### Calculated elastic constant C11, transverse speed of sound and lattice parameter a of crystals of the CsCl type that contain cobalt

Calculations with MACE-MPA-0 in MACE yield the elastic constant C11, transverse speed of sound and lattice parameter a of 9 crystals of the CsCl type that contain cobalt, which the table collects.

| crystal | C11 (GPa) | transverse speed of sound (km/s) | a (Å) |
|---|---|---|---|
| FeCo | 312 | 3.697 | 2.86 |
| AlCo | 307 | 4.339 | 2.85 |
| BeCo | 302 | 3.941 | 2.59 |
| CoSi | 298 | 3.043 | 2.75 |
| MnCo | 272 | 3.640 | 2.87 |
| GaCo | 241 | 2.925 | 2.88 |
| HfCo | 215 | 2.068 | 3.15 |
| CoGe | 215 | 1.833 | 2.88 |
| TiCo | 199 | 2.495 | 2.98 |

With 312 GPa, FeCo has the highest elastic constant C11 of all, while the elastic constant C11 of TiCo, 199 GPa, is the lowest in the table. The transverse speed of sound and the elastic constant C11 mostly rise together: crystals with a higher transverse speed of sound usually show a higher elastic constant C11. TiCo and CoGe depart from this pattern. The transverse speed of sound is higher for TiCo (2.495 km/s) than for CoGe (1.833 km/s), yet the elastic constant C11 of TiCo, at 199 GPa, is lower than the 215 GPa found for CoGe.